Results for crystals that contain nitrogen: minimum direct gaps

For 9 crystals that contain nitrogen, the table shows the minimum direct gaps. These were obtained from HSE06 calculations in VASP 6.6.1. Before these calculations, the structures were relaxed with PBEsol. The mean atomic mass is not a result of the calculations. It follows from the formula.

```
crystal	structure	minimum direct gap (eV)	mean atomic mass (u)
YAlIn2N4	Pm	1.71	50.2
AlB4As4N	R3m	1.81	38.4
Ti2SN2	Cmc2_1	2.30	31.2
Sc3Al2GaN6	C2/m	1.89	28.5
Sc2AlN3	P-3m1	3.09	26.5
LiFeN	P6_3mc	1.51	25.6
CaMg2N2	P-3m1	3.28	23.3
Al2BN3	Immm	4.80	17.8
B4PN3	Amm2	1.32	14.5
```

For these crystals, the minimum direct gap and the mean atomic mass appear unrelated.